Crystals that contain nitrogen compared by shear modulus, elastic constant C12 and minimum optical phonon frequency

This entry covers 7 crystals that contain nitrogen. Their shear modulus, elastic constant C12 and minimum optical phonon frequency were calculated with SevenNet-l3i5+D3(BJ), using SevenNet 0.13.0.

| crystal | structure | shear modulus (GPa) | C12 (GPa) | min. optical phonon at Γ (cm⁻¹) |
|---|---|---|---|---|
| GaNO4 | I-4 | 19 | 19 | 160.0 |
| Y2ScAlN4 | P-42m | 38 | 111 | 125.3 |
| Sc4InN5 | I4/mmm | 125 | 117 | 108.3 |
| GaIn4BN6 | P3 | 62 | 107 | 104.2 |
| Zr2BrN2Cl | R3m | 25 | 86 | 86.3 |
| KN3 | P4/mmm | 7 | 14 | 78.5 |
| RbInH8N4 | P4/n | 9 | 5 | 36.1 |

Where the elastic constant C12 is higher, the shear modulus is mostly higher too. Y2ScAlN4 and GaIn4BN6 do not fit the tendency. The elastic constant C12 is 111 GPa for Y2ScAlN4 and 107 GPa for GaIn4BN6. The shear modulus is 38 GPa for Y2ScAlN4 and 62 GPa for GaIn4BN6, so the shear modulus of Y2ScAlN4 is lower. The shear modulus is highest for Sc4InN5, with 125 GPa. It is lowest for KN3, with 7 GPa.